Computed maximum zone-centre phonon frequency without LO shift and volume per atom of crystals that contain arsenic

We calculated the maximum zone-centre phonon frequency without LO shift and volume per atom of 11 crystals that contain arsenic with PBEsol. The calculations were run in VASP, and the results are collected in the table below.

| crystal | max. phonon at Γ, no LO shift (cm⁻¹) | volume per atom (Å³) |
|---|---|---|
| BaCa2As2 (P-3m1) | 205.1 | 31.9 |
| NaSnAs (P6_3mc) | 221.2 | 27.0 |
| Zn2Ni2SbAs (P4mm) | 233.5 | 14.6 |
| BaCdAsF (P4/nmm) | 250.4 | 22.6 |
| In5SbAs2P2 (I-4m2) | 301.7 | 28.3 |
| LuGaAsP (Pmm2) | 312.7 | 25.5 |
| In3AsP2 (P-4m2) | 319.1 | 26.3 |
| Al5GaAs6 (P-4m2) | 386.5 | 22.9 |
| Al5AsP4 (I-4) | 430.1 | 20.9 |
| B3AsP2 (Cmc2_1) | 784.2 | 12.2 |
| Ca2As2O7 (C2/m) | 906.7 | 14.5 |

Among these crystals the volume per atom is largest for BaCa2As2 and smallest for B3AsP2, with values of 31.9 Å³ and 12.2 Å³. As a rule, crystals with a larger volume per atom have a lower maximum zone-centre phonon frequency without LO shift, though the tendency is not strict. Compare In3AsP2 with Zn2Ni2SbAs: the volume per atom of In3AsP2 is larger (26.3 Å³ against 14.6 Å³), while its maximum zone-centre phonon frequency without LO shift is higher (319.1 cm⁻¹ against 233.5 cm⁻¹). This runs against the tendency. Although the volume per atom of Zn2Ni2SbAs (14.6 Å³) is close to that of Ca2As2O7 (14.5 Å³), their maximum zone-centre phonon frequencies without LO shift are well apart, at 233.5 cm⁻¹ and 906.7 cm⁻¹.

Calculations of this kind do not show whether all of these crystals can be made. Some of them exist only on paper.